### Maximum gap near the Fermi level and change in volume per atom in point defects in crystals that contain nitrogen

For 10 point defects in crystals that contain nitrogen, the maximum gap near the Fermi level and change in volume per atom given below were calculated with r2SCAN, using VASP.

```
crystal,crystal structure,defect,max. gap near the Fermi level (eV),change in volume (%)
Ga5InN6,P3m1,"Si-doped, cell of 36 atoms",0.7,-0.392
Ge2SnN4,Cc,25% Fe,0.8,1.427
Sc3Al2N5,R-3m,"S-doped, cell of 40 atoms",0.9,2.855
Ga2InN3,R3,"As-doped, cell of 24 atoms",0.9,5.865
GaN,rock salt,6.25% Co,1.0,-1.063
ScAlInN3,P3m1,"Zn-doped, cell of 36 atoms",1.4,-1.602
Sc2AlInN4,Pmm2,"Ga-doped, cell of 32 atoms",1.7,0.605
As2PN5,Cm,25% Ge,1.7,-0.366
Si2GeN4,spinel,"O-doped, cell of 28 atoms",2.6,1.634
Si5GeN8,Cc,"Al-doped, cell of 28 atoms",4.8,1.705
```

As-doped Ga2InN3 has the largest change in volume per atom in the table, 5.865 %. The smallest value, −1.602 %, belongs to Zn-doped ScAlInN3. For these crystals, the maximum gap near the Fermi level and the change in volume per atom appear unrelated.